### Notes on films that contain palladium: work function and density of states near the Fermi level

Below are 8 films that contain palladium. For each, the work function and density of states near the Fermi level were calculated with optPBE-vdW, using VASP 6.6.1. The geometries were not relaxed with the same method. They had been relaxed with PBEsol in advance.

| crystal | film | work function (eV) | DOS within 0.2 eV of the Fermi level (states/eV per atom) |
|---|---|---|---|
| Ti3Pd2Bi(101) | 12 Å, Bi at the surface | 4.50 | 0.791 |
| MgTi3Pd2(101) | 12 Å, Mg at the surface | 3.46 | 0.883 |
| HfTi3Pd2(101) | 12 Å, Hf at the surface | 3.48 | 0.892 |
| Ti2Pd(101) | 12 Å, Ti at the surface | 3.49 | 1.003 |
| AlPd8(001) | 8 Å, Al at the surface | 5.19 | 1.159 |
| AlInPd16(001) | 8 Å, In at the surface | 5.19 | 1.186 |
| AlPd16Si(001) | 8 Å, Si at the surface | 5.22 | 1.202 |
| AlGaPd16(001) | 8 Å, Ga at the surface | 5.23 | 1.208 |

On the whole, the work function is larger where the density of states near the Fermi level is higher. This is a tendency, not a law. Compare HfTi3Pd2(101) and Ti3Pd2Bi(101). The density of states near the Fermi level of HfTi3Pd2(101) is higher, at 0.892 states/eV per atom against 0.791 states/eV per atom. Yet its work function is smaller: 3.48 eV against 4.50 eV. Of the crystals listed, 4 contain titanium. Their mean density of states near the Fermi level is 0.892 states/eV per atom. The mean for the remainder is 1.189 states/eV per atom.